For 9 crystals of two elements, the Fermi velocities listed here come from calculations with LDA, carried out in FLEUR. The structures themselves were not optimized in this step but had already been relaxed with PBEsol. The mean atomic mass listed in the table is not a result of the calculations. It follows directly from the chemical formula.

```
crystal,structure,mean atomic mass (u),mean Fermi velocity (×10⁵ m/s)
IrMo,Pmma,144.1,5.5
TaCu2,Immm,102.7,5.1
TaN,rock salt,97.5,10.1
NiAg3,P4/mmm,95.6,5.5
MnTe,NiAs type,91.3,2.8
NbCu,NiAs type,78.2,2.8
SiSn,P-3m1,73.4,4.8
NbP,WC type,61.9,3.1
AlNi3,Cu3Au type,50.8,2.1
```

As a rule, crystals with a higher mean atomic mass here also have a higher Fermi velocity, though the pattern is not without exceptions. The comparison between MnTe and SiSn breaks the pattern. The mean atomic mass is 91.3 u for MnTe and 73.4 u for SiSn, but the Fermi velocity of MnTe, 2.8 ×10⁵ m/s, is lower than the 4.8 ×10⁵ m/s found for SiSn. The Fermi velocity spans a range from 2.1 ×10⁵ m/s for AlNi3 up to 10.1 ×10⁵ m/s for TaN. TaN and NiAg3 are almost identical in mean atomic mass, at 97.5 u and 95.6 u, yet their Fermi velocity differs clearly: 10.1 ×10⁵ m/s against 5.5 ×10⁵ m/s.